Table of elastic constant C11, elastic constant C12 and mean nearest-neighbour distance for crystals of two elements

For 10 crystals of two elements, the elastic constant C11, elastic constant C12 and mean nearest-neighbour distance were calculated with WC using SIESTA, and the results are collected below.

```
crystal     structure  C11 (GPa)  C12 (GPa)  mean nearest-neighbour distance (Å)
CdTe      zinc blende      55.47         40                               2.8166
HgTe         wurtzite      59.54         37                               2.8495
HgSe2            Pa-3      71.56         62                               2.5665
InN       zinc blende     158.89        110                               2.1772
HfC       zinc blende     175.33        166                               2.1656
Ti2Pt    antifluorite     188.90        128                               2.6225
BAs       zinc blende     250.57         60                               2.0835
NiO          P4_2/mmc     279.67        112                               1.8628
RuO2           rutile     313.16        277                               1.9400
BeO       zinc blende     381.16        194                               1.6512
```

As a rule, the mean nearest-neighbour distance goes down as the elastic constant C11 goes up, though not in every case. Ti2Pt does not fit this tendency. Its elastic constant C11 is higher than that of InN (188.90 GPa against 158.89 GPa), yet its mean nearest-neighbour distance is larger (2.6225 Å against 2.1772 Å). Looking at the mean nearest-neighbour distance, BeO is at the low end of the table with 1.6512 Å and HgTe at the high end with 2.8495 Å.